# Survey of defect formation energy, maximum shift of a host atom and outward shift of the neighbours in sulfur vacancies

The table below lists the defect formation energy, maximum shift of a host atom and outward shift of the neighbours of 9 sulfur vacancies, all calculated with PET-MAD-S 1.6 in UPET.

| crystal | crystal structure | defect | defect formation energy (eV) | max. shift of a host atom (Å) | mean outward shift of neighbours (Å) |
|---|---|---|---|---|---|
| Hg4TeS3 | P-43m | S vacancy, cell of 31 atoms | 1.0 | 0.7 | 0.009 |
| SrS2 | I4/mcm | S vacancy, cell of 23 atoms | 1.4 | 0.3 | −0.292 |
| Cd3Se2S | P-3m1 | S vacancy, cell of 23 atoms | 2.7 | 0.1 | 0.149 |
| Ga2TeS2 | I4_1md | S vacancy, cell of 39 atoms | 2.7 | 1.1 | 0.058 |
| PbSnS2 | Pmmm | S vacancy (next to 6 Pb), cell of 23 atoms | 2.8 | 0.2 | −0.158 |
| CdPb2SeS2 | P3m1 | S vacancy (next to 3 Cd and 3 Pb), cell of 23 atoms | 2.9 | 0.3 | 0.004 |
| Re3MoTe4S4 | R3m | S vacancy (next to 1 Mo and 2 Re), cell of 23 atoms | 3.4 | 0.1 | −0.004 |
| TaSnS2 | P6_3/mmc | S vacancy, cell of 31 atoms | 4.1 | 0.1 | −0.020 |
| LaS | rock salt | S vacancy, cell of 31 atoms | 5.3 | 0.0 | 0.009 |

In this table, the defect formation energy and the outward shift of the neighbours show no clear relation to each other. The outward shift of the neighbours spans from −0.292 Å for the S vacancy in SrS2 up to 0.149 Å for the S vacancy in Cd3Se2S. We consider neutral defects only, with energies given for atoms exchanged with the pure elements.